### Maximum atomic spin moment and density of states near the Fermi level calculated for crystals that contain nickel

The following table contains calculated values of maximum atomic spin moment and density of states near the Fermi level for 8 crystals that contain nickel. The calculations were carried out in VASP with TPSS. A different method, PBEsol, had been used to relax the crystal structures before these calculations were made. The mean atomic mass is not calculated in the same way as the other columns. It is obtained from the formula alone.

```
crystal                mean atomic mass (u)  max. spin moment of an atom (μB)  DOS within 0.2 eV of the Fermi level (states/eV per atom)
NiAg (P4/mmm)                            83                             0.331                                                        1.1
Co3NiSn2 (Amm2)                          79                             1.071                                                        1.1
InCo2Ni (I4/mmm)                         73                             1.410                                                        1.1
MnFeNi3Ir3 (P-4m2)                      108                             2.806                                                        1.0
Fe2Ni2CuPt3 (Pmmm)                      110                             3.075                                                        0.8
Fe2Ni2PdPt3 (Pmmm)                      115                             3.171                                                        0.8
MnFeNi6 (P4/mmm)                         58                             3.282                                                        0.7
MnNiSb (half-Heusler)                    78                             3.690                                                        0.2
```

When the crystals are compared in pairs, the one with the higher density of states near the Fermi level usually has the smaller maximum atomic spin moment. The largest maximum atomic spin moment in the table is found for MnNiSb (3.690 μB), and the smallest maximum atomic spin moment for NiAg (0.331 μB). The table can be split into the 4 crystals that contain iron and the rest. The mean maximum atomic spin moment is 3.083 μB for the first group and 1.625 μB for the second.